## Band gap and volume per atom in a set of crystals that contain zinc

For 15 crystals that contain zinc we calculated the band gap and volume per atom with PBEsol+D3(BJ), using SIESTA, and the results are collected in the following table. We list the mean atomic mass for reference. It is worked out from the formula, not from the calculations.

```
crystal     structure  band gap (eV)  volume per atom (Å³)  mean atomic mass (u)
MgZnGe2As4        I-4            0.4                 23.20                 66.83
MgZnO2           R-3m            2.8                  9.32                 30.42
MgZnO2            R3m            1.8                 11.73                 30.42
Zn4SeS3            Pm            2.1                 19.38                 54.58
Mg5ZnTe6        P-31m            0.0                 24.83                 79.38
ZnCdAsI          P3m1            0.4                 27.73                 94.90
MgZnO2         P4/mmm            1.8                  9.37                 30.42
ZnHgS2             Cm            0.7                 21.84                 82.52
ZnCdSe2           R3m            0.8                 24.87                 83.93
Zn2CdHgS4        P3m1            0.8                 21.85                 71.50
Zn3Cd2S5          R3m            1.6                 21.16                 58.13
ZnGeP2          I-42d            1.1                 19.61                 49.99
Zn4SeS3         P-43m            2.1                 19.92                 54.58
Zn2HgTe2Se      I-4m2            0.4                 28.01                110.92
Zn5SeS4         I-4m2            2.1                 19.68                 53.41
```

Of the crystals in the table, Zn2HgTe2Se has the largest volume per atom, at 28.01 Å³, and MgZnO2 (R-3m) has the smallest volume per atom, at 9.32 Å³. The mean atomic mass and the volume per atom mostly rise together here.

Not every pair fits. ZnHgS2 has a mean atomic mass of 82.52 u and MgZnGe2As4 one of 66.83 u, so the mean atomic mass of ZnHgS2 is higher, but the volume per atom of ZnHgS2 is smaller: 21.84 Å³, compared with 23.20 Å³ for MgZnGe2As4. If we split the table, the 3 crystals that contain oxygen come to a mean volume per atom of 10.14 Å³, compared with 22.67 Å³ for the others. As is usual for PBEsol+D3(BJ), the calculated band gaps are expected to be somewhat smaller than measured ones.